**Results for crystals that contain oxygen: band gaps**

Listed here are band gaps for 14 crystals that contain oxygen. They were obtained from calculations with GPAW at the RPBE level. The crystal structures had been relaxed with PBE before these calculations. Unlike the other columns, the mean atomic mass is obtained from the formula and not computed. As usual for RPBE, the calculated band gaps are expected to be smaller than measured values.

```
crystal,structure,mean atomic mass (u),band gap (eV)
Ag2PdO2,Immm,70.83,0.000
MgZn3O4,Pmn2_1,35.56,1.242
ZrHf2Pb3O9,P-3m1,80.92,2.464
SiGeO4,C222_1,27.45,4.362
ZrSi3O8,P3,25.29,5.192
WO3,P4/nmm,57.96,0.607
TaAsO4,Cmmm,53.31,1.015
Hf2Ag2O5,P4/mmm,72.52,0.000
Li2TaNbO6,C2/m,38.37,3.713
CaOsSO2,P4/mmm,58.87,0.000
TaNbAg2O6,P4/mmm,58.56,1.701
LaYAl2O6,R32,37.78,4.594
Au2O3,Fdd2,88.39,0.876
Li4Te6CO,P-62m,68.45,0.000
```

A higher mean atomic mass mostly goes with a smaller band gap in this set. The tendency does not hold for ZrHf2Pb3O9 compared with WO3. With a higher mean atomic mass (80.92 u, against 57.96 u for WO3), ZrHf2Pb3O9 has a larger band gap, 2.464 eV against 0.607 eV.